The table below lists the calculated mean nearest-neighbour distance and density of 10 crystals that contain tin, obtained with PBEsol in CP2K. The mean atomic mass is included for reference. It follows from the formula and is not an outcome of the calculations.

| crystal | structure | mean nearest-neighbour distance (Å) | density (g/cm³) | mean atomic mass (u) |
|---|---|---|---|---|
| PdSn | P6/mmm | 2.797 | 8.90 | 113 |
| CoSn | P6/mmm | 2.615 | 8.66 | 89 |
| SiSnPb2O8 | Immm | 1.937 | 7.64 | 57 |
| Zn2SiSnO6 | R3 | 1.874 | 6.16 | 37 |
| Si3Sn2Pb3 | R3m | 2.726 | 6.02 | 118 |
| SiGeSn2 | R3m | 2.543 | 4.85 | 85 |
| Si3Ge3SnC | Pm | 2.219 | 4.43 | 54 |
| Si5GeSn2C2 | Cm | 2.102 | 4.20 | 47 |
| Si3Sn | P3m1 | 2.431 | 3.54 | 51 |
| Ti3SnO8 | P3m1 | 1.809 | 2.12 | 33 |

Looking down the table, the crystals with a larger mean nearest-neighbour distance mostly show a higher mean atomic mass as well. Si3Sn does not fit this tendency: its mean nearest-neighbour distance is larger than that of SiSnPb2O8 (2.431 Å against 1.937 Å), yet its mean atomic mass is lower (51 u against 57 u).